## Effective electron mass, band gap and effective hole mass of crystals of four elements

For 12 crystals of four elements, the effective electron mass, band gap and effective hole mass were calculated at the r2SCAN level using VASP 6.6.1. The results are collected in the following table. These calculations start from structures relaxed with PBEsol. The mean atomic mass column is derived from the formula of each crystal, not calculated.

\begin{tabular}{lrrrr}
\hline
crystal & electron mass (mₑ) & band gap (eV) & hole mass (mₑ) & mean atomic mass (u) \\
\hline
BaSrTe2O6 (Pm) & 1.619 & 2.370 & 0.7 & 57.61 \\
MgZn2Se2S (Cmc2\_1) & 0.183 & 2.696 & 0.5 & 57.51 \\
ScInSi2O7 (C2) & 0.537 & 4.293 & 2.3 & 29.81 \\
ZrSi4GeN8 (Pm) & 0.826 & 3.030 & 1.3 & 27.73 \\
Ba2LaTaO6 (R-3) & 0.807 & 4.216 & 1.5 & 69.05 \\
Li2TaNbO6 (P4/m) & 0.468 & 2.483 & 1.8 & 38.37 \\
ScAlBi2O6 (R3m) & 0.398 & 3.066 & 1.5 & 58.59 \\
Cs2SnPbI6 (P4/mmm) & 0.119 & 0.714 & 0.1 & 135.31 \\
Li4Si2PN3 (Amm2) & 0.358 & 0.871 & 0.9 & 15.69 \\
Lu2ScTaO7 (Ama2) & 1.242 & 3.800 & 1.7 & 62.53 \\
Sc2SnPbO6 (R3) & 0.782 & 2.735 & 2.5 & 51.18 \\
ZnIn2Te2Se2 (C2) & 0.137 & 1.082 & 0.2 & 101.17 \\
\hline
\end{tabular}

- The effective hole mass ranges from 0.1 mₑ for Cs2SnPbI6 to 2.5 mₑ for Sc2SnPbO6.
- As a rule, though not without exception, a crystal with a larger effective hole mass also has a larger band gap.
- Compare Sc2SnPbO6 and Ba2LaTaO6: the effective hole mass is 2.5 mₑ for Sc2SnPbO6 and 1.5 mₑ for Ba2LaTaO6, so Sc2SnPbO6 has the larger effective hole mass. Its band gap, however, is smaller: 2.735 eV against 4.216 eV.
- For the 4 entries that contain scandium, the effective hole mass averages 2.0 mₑ. For all other entries it averages 0.9 mₑ.